**Crystals that contain mercury: formation energy and mean nearest-neighbour distance**

This table gives formation energy and mean nearest-neighbour distance for 6 crystals that contain mercury. They were computed in SIESTA at the PBEsol+D3 level. The mean atomic mass is not a calculated result but follows from the formula.

| crystal | formation energy (eV/atom) | mean atomic mass (u) | mean nearest-neighbour distance (Å) |
|---|---|---|---|
| CdHg2Te3 (Cm) | -0.1412 | 149.40 | 2.79 |
| Hg5TeSe4 (I-4m2) | -0.1715 | 144.64 | 2.67 |
| Hg4Te3S (Pmm2) | -0.1327 | 152.15 | 2.66 |
| ZnHgTeSe (Pmm2) | -0.2204 | 118.14 | 2.57 |
| Hg5Se2S3 (R3m) | -0.2034 | 125.71 | 2.57 |
| KHgF3 (cubic perovskite) | -2.2871 | 59.34 | 2.42 |

The highest formation energy in the table belongs to Hg4Te3S, at -0.1327 eV/atom, and the lowest to KHgF3, at -2.2871 eV/atom. Every crystal keeps its place when the table is sorted by formation energy instead of mean atomic mass.